Crystals of four elements, calculated volume per atom and density

For 9 crystals of four elements, the volume per atom and density were calculated with PBEsol, using the unnamed code. The values are given in the table below. The values of the mean atomic mass follow directly from the chemical formula and are not calculated results.

| crystal | structure | volume per atom (Å³) | density (g/cm³) | mean atomic mass (u) |
|---|---|---|---|---|
| Ti6AlSiC4 | P-6m2 | 12.080 | 4.47 | 33 |
| Ce2NbVO8 | I-4 | 12.759 | 5.99 | 46 |
| Zn5Cd2GeO8 | P3m1 | 13.222 | 5.91 | 47 |
| Ti2Al5Ni2Rh5 | P4mm | 13.155 | 7.78 | 62 |
| Zr3Hf2VN6 | C2 | 11.189 | 9.47 | 64 |
| TiNb2Co7Mo3 | R3m | 12.604 | 9.47 | 72 |
| ScRh6Te2C2 | Pm | 15.072 | 9.43 | 86 |
| Al2In3Sb4As | Imm2 | 30.910 | 5.16 | 96 |
| ZnAu2SnSe4 | I-4 | 25.450 | 7.29 | 112 |

Crystals with a larger volume per atom mostly have a higher mean atomic mass as well. This does not hold for Ce2NbVO8 and Zr3Hf2VN6. The volume per atom of Ce2NbVO8 is larger (12.759 Å³ against 11.189 Å³), but its mean atomic mass is lower (46 u against 64 u). Of the crystals listed, Al2In3Sb4As has the largest volume per atom, at 30.910 Å³, and Zr3Hf2VN6 the smallest, at 11.189 Å³.

Calculations of this kind do not show whether all of these crystals can be made, and some of them exist only on paper.